Table of density, minimum optical phonon frequency and elastic constant C44 for crystals of space group R3m

The table lists the density, minimum optical phonon frequency and elastic constant C44 of 8 crystals of space group R3m, calculated with MACE-MPA-0+D3(BJ) in MACE 0.3.16.

\begin{tabular}{lrrr}
\hline
crystal & density (g/cm³) & min. optical phonon at Γ (cm⁻¹) & C44 (GPa) \\
\hline
Ga2AsP & 4.736 & 72 & 36.6 \\
Zn4TeSe3 & 5.377 & 33 & 19.4 \\
BaYbPI & 5.850 & 77 & 31.9 \\
Cd2PbI6 & 5.937 & 14 & 6.3 \\
Zn2PbI6 & 6.011 & 15 & 7.4 \\
Y2AlInN4 & 6.239 & 84 & 88.2 \\
Hg2PbI6 & 6.796 & 11 & 3.5 \\
BiSbTeSe2 & 7.038 & 50 & 19.3 \\
\hline
\end{tabular}

Crystals with a higher elastic constant C44 tend to have a higher minimum optical phonon frequency as well. An exception is Ga2AsP: its elastic constant C44 is higher than that of BaYbPI (36.6 GPa against 31.9 GPa), yet its minimum optical phonon frequency is lower (72 cm⁻¹ against 77 cm⁻¹). The elastic constant C44 of Y2AlInN4, 88.2 GPa, is the highest in the table, and that of Hg2PbI6, 3.5 GPa, is the lowest. The 3 crystals that contain lead have a mean elastic constant C44 of 5.7 GPa, the others one of 39.1 GPa. The elastic constant C44 decreases at each step of the series Zn2PbI6 7.4 GPa, Cd2PbI6 6.3 GPa, Hg2PbI6 3.5 GPa, where a single element moves down its group.